Maximum shift of a host atom, defect formation energy and outward shift of the neighbours of iridium vacancies

For 8 iridium vacancies, the maximum shift of a host atom, defect formation energy and outward shift of the neighbours were calculated with PBEsol using VASP 6.6.1. The values are given below.

| crystal | crystal structure | defect | max. shift of a host atom (Å) | defect formation energy (eV) | mean outward shift of neighbours (Å) |
|---|---|---|---|---|---|
| CoIrSi4 | P4/mmm | Ir vacancy, cell of 23 atoms | 0.060 | 2.98 | -0.1 |
| LuIr | CsCl type | Ir vacancy, cell of 31 atoms | 0.031 | 1.42 | 0.0 |
| CoIrSi2 | P2_1 | Ir vacancy, cell of 31 atoms | 0.217 | 1.41 | -0.1 |
| TiIrO4 | P-42_1m | Ir vacancy, cell of 23 atoms | 0.201 | 3.57 | 0.1 |
| Nb3Ir | Pm-3n | Ir vacancy, cell of 31 atoms | 0.015 | 3.54 | 0.0 |
| Ir | hcp | Ir vacancy, cell of 35 atoms | 0.052 | 1.43 | 0.0 |
| IrO2 | rutile | Ir vacancy, cell of 23 atoms | 0.135 | 0.45 | 0.1 |
| HfIr3 | Cu3Au type | Ir vacancy, cell of 31 atoms | 0.057 | 2.07 | 0.0 |

The largest maximum shift of a host atom in the table is found for the Ir vacancy in CoIrSi2 (0.217 Å), and the smallest maximum shift of a host atom for the Ir vacancy in Nb3Ir (0.015 Å). Within this table, defect formation energy cannot be predicted from maximum shift of a host atom in any evident way. All defects are taken as neutral, with energies given relative to the pure elements as the source and sink of atoms.